For 8 films with (110) faces, the minimum direct gap and ionisation energy were calculated with WC in GPAW. The values are given below. The calculations used structures previously relaxed with PBE.

| crystal | crystal structure | film | minimum direct gap (eV) | ionisation energy (eV) |
|---|---|---|---|---|
| GaP(110) | zinc blende | 5.8 Å | 0.82 | 5.43 |
| GaN(110) | zinc blende | 8.0 Å | 1.56 | 5.80 |
| SiO2(110) | C222_1 | 13.2 Å | 1.63 | 6.53 |
| ZnSe2(110) | Pa-3 | 4.5 Å | 1.16 | 5.21 |
| SnS2(110) | Fd-3m | 10.5 Å | 0.83 | 6.03 |
| ZnTe(110) | zinc blende | 8.7 Å | 1.76 | 5.26 |
| PbS(110) | rock salt | 4.2 Å | 1.89 | 4.73 |
| InAs(110) | zinc blende | 17.5 Å | 0.32 | 4.76 |

PbS(110) has the largest minimum direct gap (1.89 eV) and InAs(110) the smallest minimum direct gap (0.32 eV). The ionisation energy is of no clear help in judging the minimum direct gap for these crystals. PbS(110) and InAs(110) have nearly the same ionisation energy (4.73 eV and 4.76 eV) but clearly different minimum direct gaps (1.89 eV and 0.32 eV).